Crystals that contain boron: effective electron mass and band gap

Here are 18 crystals that contain boron. Their effective electron mass and band gap were calculated with r2SCAN in VASP. The structures were relaxed with PBE beforehand. Mean atomic masses are from the formulas, not from the runs.

```
crystal       structure  mean atomic mass (u)  electron mass (mₑ)  band gap (eV)
B3PN2              Imm2                    15               0.331            1.0
Al3Ga2BN6          P3m1                    26               0.292            3.3
Ga2B3PN4           Imm2                    26               0.391            1.3
CsRbNa4B2O6        Pmm2                    31               0.450            3.7
Al10GaBN12           P1                    22               0.328            4.2
ScAlGaBP4            Pm                    35               0.444            1.0
B2PN                R3m                    17               0.399            0.5
AlInBAs2P        C222_1                    56               0.164            0.8
BaSrLi2B6S12         P1                    31               1.605            3.2
B4P3N              Pmm2                    19               0.378            0.9
ScAlGaBP4            P1                    35               0.414            1.1
Sc2Al3BN6          P3m1                    22               0.693            2.6
YAlBN3             P3m1                    28               0.338            1.7
ZrAlIn2BO6          R3m                    41               0.933            2.7
AlBN2             P-4m2                    16               0.412            3.6
ScBN2                Cm                    21               1.008            0.9
Al2InBN4           P3m1                    29               0.314            1.5
YAl4BN6            P3m1                    24               1.698            3.0
```

Sorting by the effective electron mass does not sort the band gap in any clear way. YAl4BN6 has the largest effective electron mass (1.698 mₑ), AlInBAs2P the smallest (0.164 mₑ). Similar effective electron mass does not mean similar band gap: ScAlGaBP4 (P1) and AlBN2 have 0.414 mₑ and 0.412 mₑ, but 1.1 eV and 3.6 eV.